Computed density and volume per atom for crystals of space group I4/mmm

I computed the density and volume per atom of 9 crystals of space group I4/mmm at the PBE level with the unnamed code, and the table below summarizes the values.

| crystal | density (g/cm³) | volume per atom (Å³) |
|---|---|---|
| BeC2 | 1.6 | 11.7 |
| Li2Sc | 1.6 | 20.4 |
| SiO2 | 1.9 | 17.8 |
| Si3S | 2.9 | 16.7 |
| CrTlF4 | 3.8 | 24.4 |
| Al2Te | 4.7 | 21.4 |
| Sn2As2Se | 6.1 | 25.3 |
| RbAg3 | 6.8 | 25.1 |
| PbAs3 | 7.8 | 23.0 |

Sn2As2Se has the largest volume per atom in the table, at 25.3 Å³, while the smallest volume per atom, 11.7 Å³, belongs to BeC2. Crystals with a higher density tend to have a larger volume per atom as well, although the trend is not without exceptions. The tendency does not hold for Si3S and Li2Sc. The density of Si3S is higher (2.9 g/cm³, against 1.6 g/cm³ for Li2Sc). Its volume per atom is smaller (16.7 Å³, against 20.4 Å³). Density equals the mean atomic mass divided by the volume per atom. With the mass in u and the volume in Å³, multiplying by 1.6605 gives the density in g/cm³.